Results for crystals that contain tin: mean nearest-neighbour distance and formation energy

Using MACE 0.3.16 at the MACE-MPA-0 level, the mean nearest-neighbour distance and formation energy were computed for 10 crystals that contain tin, and the table below reports them.

```
crystal             mean nearest-neighbour distance (Å)  formation energy (eV/atom)
Sn4As (I4/mmm)                                    3.137                      0.0807
Sn3Te2Se (C2/m)                                   3.093                     -0.3444
Ni2AuSn (P4_2/mmc)                                2.664                     -0.0550
Cu5AgSn2 (Pm)                                     2.662                      0.0339
PtSnSe (P2_13)                                    2.640                     -0.5386
Zr2HfSnS8 (I-4)                                   2.504                     -1.0832
Cd2Sn3O8 (C2/m)                                   2.110                     -1.6289
MgSnO2 (P2_1/m)                                   2.054                     -1.9418
MgGa2SnN4 (Pm)                                    1.982                     -0.4182
CdSi2SnO6 (C2/c)                                  1.770                     -2.2708
```

As a broad tendency, the crystals with a larger mean nearest-neighbour distance are also the ones with a higher formation energy, though not in every case. Not every pair fits the tendency. The mean nearest-neighbour distance of Sn3Te2Se (3.093 Å) is larger than that of Cu5AgSn2 (2.662 Å), but the formation energy of Sn3Te2Se, -0.3444 eV/atom, is lower than the 0.0339 eV/atom found for Cu5AgSn2. The tendency is broken by Zr2HfSnS8 and MgGa2SnN4 as well, since Zr2HfSnS8 has the larger mean nearest-neighbour distance (2.504 Å against 1.982 Å) while its formation energy, -1.0832 eV/atom, is lower than the -0.4182 eV/atom of MgGa2SnN4. The largest mean nearest-neighbour distance in this set belongs to Sn4As (3.137 Å), and the smallest mean nearest-neighbour distance belongs to CdSi2SnO6 (1.770 Å).

Calculations of this kind do not show whether all of these crystals can be made, and some of them exist only on paper.